Calculated maximum zone-centre phonon frequency without LO shift, band gap and transverse speed of sound of crystals that contain gallium

Here we collect 8 crystals that contain gallium together with their maximum zone-centre phonon frequency without LO shift, band gap and transverse speed of sound. Every value was calculated with PBE, using VASP 6.6.1.

| crystal | max. phonon at Γ, no LO shift (cm⁻¹) | band gap (eV) | transverse speed of sound (km/s) |
|---|---|---|---|
| Sc2AlGaN4 (R3m) | 688.1 | 0.7 | 5.1 |
| AlGaB2N4 (Pm) | 1023.1 | 3.8 | 5.6 |
| Al3GaSb2As2 (Fmm2) | 337.6 | 0.5 | 2.8 |
| GaIn3Sb3P (Pmm2) | 268.8 | 0.0 | 2.1 |
| AlGaCu2O4 (P-3m1) | 746.6 | 1.2 | 3.5 |
| Sc3GaN4 (P-43m) | 611.9 | 1.9 | 3.5 |
| Ga4As3P (P-43m) | 321.9 | 0.5 | 3.0 |
| MgGa2P2 (P6_3/mmc) | 309.1 | 0.0 | 3.3 |

The transverse speed of sound is highest for AlGaB2N4, at 5.6 km/s, and lowest for GaIn3Sb3P, at 2.1 km/s. If we compare two crystals, the one with the higher transverse speed of sound will in most cases also have the higher maximum zone-centre phonon frequency without LO shift. MgGa2P2 and Al3GaSb2As2 go against this. Although MgGa2P2 has the higher transverse speed of sound of the two (3.3 km/s and 2.8 km/s), its maximum zone-centre phonon frequency without LO shift of 309.1 cm⁻¹ is lower than the 337.6 cm⁻¹ of Al3GaSb2As2. The 3 crystals that contain nitrogen have a mean transverse speed of sound of 4.7 km/s, the others one of 2.9 km/s.